**Formation energies of crystals of space group P3m1: calculated values**

This table holds calculated formation energies for 10 crystals of space group P3m1. The calculations used PBEsol and were run in VASP 6.6.1. Unlike the other columns, the mean atomic mass follows from the formula alone and needs no calculation.

```
crystal      formation energy (eV/atom)  mean atomic mass (u)
ScAl3Ga2N6                        −1.19                 29.12
SiGe3O8                           −1.89                 31.16
CaGeP2                            −0.19                 43.66
Al2GaNi2                          −0.58                 48.21
Zr2Ti2NbWN6                       −1.50                 53.25
ScZrAl                            −0.34                 54.39
AlGa2BAs4                         −0.10                 59.62
Ge15Pb                             0.07                 81.04
GaSb2As3                           0.09                 89.67
InCu2Au2Sn3                       −0.16                124.00
```

Where the formation energy is higher, the mean atomic mass is mostly higher too. CaGeP2 does not follow this: its formation energy is higher than that of Zr2Ti2NbWN6 (−0.19 eV/atom against −1.50 eV/atom), yet its mean atomic mass is lower (43.66 u against 53.25 u).

Comparing Ge15Pb with InCu2Au2Sn3 gives another exception, since for Ge15Pb a higher formation energy (0.07 eV/atom against −0.16 eV/atom) comes together with a mean atomic mass that is lower (81.04 u against 124.00 u). In this set, GaSb2As3 has the highest formation energy and SiGe3O8 the lowest formation energy, with values of 0.09 eV/atom and −1.89 eV/atom.

I note that some of these crystals exist only on paper, and the calculations do not tell whether they can be made.